## Calculated mean nearest-neighbour distance, shear modulus and bulk modulus for crystals that contain indium

For 12 crystals that contain indium, mean nearest-neighbour distance, shear modulus and bulk modulus were calculated with SevenNet-0 in SevenNet 0.13.0 and are given in the table.

| crystal | mean nearest-neighbour distance (Å) | shear modulus (GPa) | bulk modulus (GPa) |
|---|---|---|---|
| In2AsP (P-4m2) | 2.6043 | 22.1 | 50.2 |
| Ca3In2P4 (Pnnm) | 2.6948 | 24.1 | 52.5 |
| AlGaIn2As2P2 (Pm) | 2.4719 | 25.1 | 59.2 |
| BaSrIn2O5 (Cm) | 2.2154 | 39.9 | 96.1 |
| ScNbInC (P6_3mc) | 2.4266 | 39.4 | 121.4 |
| ScInO3 (cubic perovskite) | 2.2086 | 23.8 | 124.4 |
| ZrTiInN (P-6m2) | 2.3902 | 43.4 | 141.3 |
| Al2In2SiO8 (C2/m) | 1.8816 | 61.6 | 145.6 |
| AlGa3In4N8 (Pm) | 2.0141 | 65.6 | 149.9 |
| Nb6AlIn (Pm-3) | 2.6366 | 48.6 | 154.2 |
| AlInO3 (Imma) | 1.9616 | 87.5 | 177.1 |
| Ta7In (Im-3m) | 2.8887 | 16.4 | 183.2 |

Of the crystals listed, AlInO3 had the highest shear modulus, 87.5 GPa, and Ta7In the lowest shear modulus, 16.4 GPa. In most pairs of crystals, the one with the higher shear modulus had the smaller mean nearest-neighbour distance.

Nb6AlIn and ScInO3 did not fit the tendency. Nb6AlIn had the higher shear modulus, 48.6 GPa against 23.8 GPa, and still the larger mean nearest-neighbour distance, 2.6366 Å against 2.2086 Å. The 5 crystals that contain aluminium had a mean shear modulus of 57.7 GPa, the others one of 29.9 GPa.